Tin vacancies in crystals that contain tin and their calculated defect formation energy, outward shift of the neighbours and density of states near the Fermi level

The following table summarises the defect formation energy, outward shift of the neighbours and density of states near the Fermi level of 8 tin vacancies in crystals that contain tin, each calculated with PBE as implemented in the unnamed code.

| crystal | crystal structure | defect | defect formation energy (eV) | mean outward shift of neighbours (Å) | DOS within 0.4 eV of the Fermi level (states/eV per atom) |
|---|---|---|---|---|---|
| Si2GeSnC2 | P3m1 | Sn vacancy, cell of 23 atoms | 3.6 | 0.05 | 0.253 |
| GeSn | Fmmm | Sn vacancy, +3% biaxial strain in the (001) plane, cell of 35 atoms | 0.8 | −0.03 | 0.485 |
| ZrSnTe4 | – | Sn vacancy, sheet, cell of 35 atoms | 1.3 | −0.08 | 0.352 |
| NiCu5Sn2 | Pmm2 | Sn vacancy (site 1 of 2), cell of 31 atoms | 1.7 | −0.08 | 0.401 |
| SiGe2Sn | Pm | Sn vacancy (site 1 of 3), cell of 23 atoms | 2.0 | −0.40 | 0.281 |
| Si2Ge5Sn | P3m1 | Sn vacancy, cell of 31 atoms | 1.6 | −0.52 | 0.241 |
| Ge2Sn3 | R-3m | Sn vacancy (next to 4 Sn), cell of 29 atoms | 1.2 | −0.53 | 0.276 |
| Sn | diamond | Sn vacancy, cell of 31 atoms | 1.9 | −0.59 | 0.352 |

We find no clear connection between the density of states near the Fermi level and the outward shift of the neighbours for these crystals. The outward shift of the neighbours is largest for the Sn vacancy in Si2GeSnC2 (0.05 Å) and smallest for the Sn vacancy in Sn (−0.59 Å). The energies listed are for neutral defects, where atoms are exchanged with the pure elements.